For 16 crystals of space group P3m1 that contain palladium, the table lists formation energy, density and volume per atom. These are calculated values, obtained with PBE in the unnamed plane-wave code. Unlike the other values, the mean atomic mass does not depend on the calculations, only on the formula.

| crystal | formation energy (eV/atom) | density (g/cm³) | mean atomic mass (u) | volume per atom (Å³) |
|---|---|---|---|---|
| CoPdRuSi6 | -0.3223 | 5.461 | 48 | 14.69 |
| TiPd6Si3Ge3 | -0.3407 | 7.938 | 76 | 15.91 |
| CoPd | 0.0657 | 10.259 | 83 | 13.38 |
| PdPtSi | -0.6313 | 11.727 | 110 | 15.56 |
| In3Cu2Au4Pd3 | 0.0059 | 10.933 | 132 | 19.98 |
| Ni2Au4Pd3Sb3 | 0.0802 | 10.903 | 132 | 20.18 |
| Co2Au4Pd3Sb3 | 0.1234 | 10.931 | 133 | 20.13 |
| Cu2Au4Pd3Sn3 | 0.0274 | 10.894 | 133 | 20.20 |
| Cu2Au4Pd3Sb3 | 0.0776 | 10.514 | 133 | 21.05 |
| Ag2Au4Pd3Sb3 | 0.1308 | 10.208 | 141 | 22.89 |
| In2Au4Pd3Sb3 | -0.0171 | 9.936 | 142 | 23.71 |
| PdPtSnBi | -0.3965 | 11.801 | 157 | 22.13 |
| In2CoAu6Pd | 0.0422 | 13.071 | 158 | 20.03 |
| In2CuAu6Pd | -0.0541 | 13.043 | 158 | 20.13 |
| In2AgAu6Pd | -0.0820 | 13.053 | 163 | 20.68 |
| In2Au6PdBi | -0.0709 | 13.042 | 173 | 21.99 |

In2Au4Pd3Sb3 has the largest volume per atom in the table, at 23.71 Å³, and CoPd the smallest, at 13.38 Å³. There is a general tendency for the mean atomic mass to be higher where the volume per atom is larger. Cu2Au4Pd3Sb3 goes against this: its volume per atom is larger than that of In2CoAu6Pd (21.05 Å³ against 20.03 Å³), yet its mean atomic mass is lower (133 u against 158 u).

As is usual with PBE, volumes come out a little larger than measured, which makes the densities slightly too low. It is worth keeping in mind that some of these crystals exist only on paper, and calculations of this sort don't reveal which can be made.